## Computed defect formation energy and density of states near the Fermi level for a set of point defects in crystals that contain zirconium

The following table reports the defect formation energy and density of states near the Fermi level of 8 point defects in crystals that contain zirconium. All values were computed at the PBEsol level with GPAW.

```
crystal   crystal structure                                                defect  defect formation energy (eV)  DOS within 0.4 eV of the Fermi level (states/eV per atom)
MgZrHf2                Pmm2     Zr-on-Hf antisite (site 3 of 4), cell of 24 atoms                        −0.006                                                       1.04
ZrFe2           cubic Laves                   Zr-on-Fe antisite, cell of 24 atoms                         0.948                                                       1.02
Zr2Hf2C3                R3m            Hf vacancy (site 1 of 2), cell of 27 atoms                         8.317                                                       0.52
ZrTiInC               P-6m2  In vacancy (next to 6 In and 6 Zr), cell of 31 atoms                         2.647                                                       0.45
ZrHfTiN3               P3m1   N vacancy (next to 3 Hf and 3 Ti), cell of 23 atoms                         3.190                                                       0.38
Zr5CN4                 R-3m             N vacancy (site 2 of 2), cell of 29 atoms                         3.393                                                       0.31
ZrTiN2                P-6m2                      O interstitial, cell of 37 atoms                         0.189                                                       0.28
ZrTiSi4                Amm2                   Zr-on-Ti antisite, cell of 30 atoms                        −0.114                                                       0.27
```

The density of states near the Fermi level is highest for the Zr-on-Hf antisite in MgZrHf2 (1.04 states/eV per atom) and lowest for the Zr-on-Ti antisite in ZrTiSi4 (0.27 states/eV per atom). A comparison of the defect formation energy with the density of states near the Fermi level reveals no clear trend for the crystals listed. Averaged over the 4 crystals that contain titanium, the density of states near the Fermi level is 0.35 states/eV per atom, and over the others 0.72 states/eV per atom.